## Crystals that contain copper and their calculated density and volume per atom

For 8 crystals that contain copper, the density and volume per atom given in the table were obtained from PET-OMat-S calculations performed with UPET. The mean atomic mass given in the table follows from the composition alone and does not depend on the calculations.

```
crystal,structure,density (g/cm³),mean atomic mass (u),volume per atom (Å³)
CoCuSnBi,P3m1,9.73,112.54,19.2
Cu5Pt,P-3m1,11.20,85.47,12.7
AlCu7Ag8,P3m1,9.13,83.42,15.2
Y3ScCu4,Im-3m,5.88,70.73,20.0
Ti2CuRu,P4/mmm,7.41,65.09,14.6
MgCu2SiSe4,Pmn2_1,4.57,61.92,22.5
SrCaCu2O4,P4/mmm,5.18,39.85,12.8
K2CuF4,I4/mmm,3.25,31.10,15.9
```

- Among the crystals in the table, Cu5Pt has the highest density (11.20 g/cm³), whereas K2CuF4 has the lowest (3.25 g/cm³).
- A higher mean atomic mass is mostly found in crystals whose density is also higher.
- This trend does not hold for every pair, however. Of Cu5Pt and CoCuSnBi, Cu5Pt has the higher density (11.20 g/cm³ against 9.73 g/cm³), yet its mean atomic mass (85.47 u) is lower than that of CoCuSnBi (112.54 u).
- Although its atoms are heavier, CoCuSnBi is the less dense of the two because they take up more room, with a volume per atom of 19.2 Å³ against 12.7 Å³ for Cu5Pt.